Using the unnamed code, I obtained the net spin moment per atom and band gap of 6 films that contain oxygen at the r2SCAN+rVV10 level. These calculated values are listed in the table. The crystal structures were relaxed beforehand with PBEsol.

```
crystal,crystal structure,film,net moment per atom (μB),band gap (eV)
TaCrO4(100),Pmn2_1,9.1 Å,0.50,1.00
CaFeSO(11-20),P6_3mc,7.5 Å,1.00,0.59
TiVO4(100),P-42_1m,9.1 Å,0.17,0.32
Fe2O3(0001),R-3c,4.4 Å,1.20,0.00
VO2(100),P4_2/mnm,11.3 Å,0.33,0.00
TiNbO4(100),I-4m2,5.9 Å,0.04,0.00
```

The band gap and the net spin moment per atom show no consistent relation across these crystals.